I ran rSCAN calculations in VASP for 7 crystals of space group Pmm2 that contain nitrogen. The table gives their mean nearest-neighbour distance and lattice parameter c.

```
crystal   mean nearest-neighbour distance (Å)   c (Å)
AlGaPN                                   2.06  4.8992
AlGaAsN                                  2.10  5.0137
AlAsPN                                   2.08  4.4901
TiNbN2                                   2.17  5.0660
YSc2InN4                                 2.27  6.5607
TiMoN2                                   2.14  4.9389
AlBPN                                    1.78  4.7880
```

The lattice parameter c of YSc2InN4 is the largest here, 6.5607 Å. The lattice parameter c of AlAsPN is the smallest, 4.4901 Å. Crystals with a larger lattice parameter c mostly have a larger mean nearest-neighbour distance as well. It is a tendency, not a strict rule. AlGaPN is one case that doesn't fit. Its lattice parameter c of 4.8992 Å is larger than the 4.4901 Å of AlAsPN. Its mean nearest-neighbour distance of 2.06 Å is smaller than the 2.08 Å of AlAsPN. The 4 crystals that contain aluminium have a mean lattice parameter c of 4.7978 Å. The others average 5.5219 Å.